**Formation energy, electronic permittivity and static permittivity of crystals that contain aluminium from calculation**

This table holds calculated values, not measured ones: the formation energy, electronic permittivity and static permittivity of 10 crystals that contain aluminium, obtained with LDA in VASP.

| crystal | structure | formation energy (eV/atom) | electronic relative permittivity | static relative permittivity |
|---|---|---|---|---|
| ScAlO3 | R3c | -3.686 | 4.22 | 14.5 |
| YAlO3 | R-3 | -3.616 | 4.00 | 14.7 |
| YAl3O6 | R3 | -3.545 | 3.72 | 13.2 |
| ScAlCu2O4 | P-3m1 | -2.483 | 5.90 | 11.2 |
| AlGa2InO6 | R3 | -2.450 | 4.15 | 13.1 |
| ScAlN2 | R-3m | -1.899 | 8.11 | 30.6 |
| YAlN2 | P3m1 | -1.534 | 6.23 | 12.1 |
| GaAlN2 | P3m1 | -1.270 | 5.00 | 9.1 |
| Al2AsP | R3m | -0.529 | 8.87 | 10.9 |
| AlAs | wurtzite | -0.463 | 9.47 | 11.4 |

The formation energy ranges from -3.686 eV/atom for ScAlO3 to -0.463 eV/atom for AlAs. A higher electronic permittivity usually goes with a higher formation energy here. The tendency does not hold for ScAlO3 and YAl3O6. The electronic permittivity of ScAlO3 is 4.22 and that of YAl3O6 is 3.72, but the formation energy of ScAlO3, -3.686 eV/atom, is lower than the -3.545 eV/atom of YAl3O6. If I take the 5 crystals that contain oxygen, their formation energies average -3.156 eV/atom. For the rest of the table the average is -1.139 eV/atom.